Density, effective hole mass and formation energy in a set of crystals that contain silicon

This table gathers calculated density, effective hole mass and formation energy for 8 crystals that contain silicon. The calculations were done in VASP 6.6.1 with LDA.

```
crystal	structure	density (g/cm³)	hole mass (mₑ)	formation energy (eV/atom)
SiSnC3	R3m	5.276	0.39	0.78
SiSn3S8	R-3m	4.172	0.68	-0.54
Si5GeN8	Pm	3.633	1.07	-1.28
HfSi5N8	Pm	4.545	1.23	-1.41
Zr2SiGeO8	C2/m	5.421	1.70	-3.08
Hf3Si3N8	P-6	6.607	1.76	-1.47
ZrHfIn4Si2O14	Cm	5.764	2.54	-2.71
SiSe2O6	P2_1/c	4.199	2.71	-1.74
```

The formation energy and the effective hole mass mostly move in opposite directions here. SiSe2O6 and Zr2SiGeO8 go against this. Although SiSe2O6 has the higher formation energy of the two, −1.74 eV/atom against −3.08 eV/atom, its effective hole mass is larger, 2.71 mₑ against 1.70 mₑ. Of the crystals in the table, SiSe2O6 has the largest effective hole mass, at 2.71 mₑ, and SiSnC3 has the smallest effective hole mass, at 0.39 mₑ. Averaged over the 3 crystals that contain oxygen, the effective hole mass is 2.32 mₑ. For the rest it is 1.03 mₑ.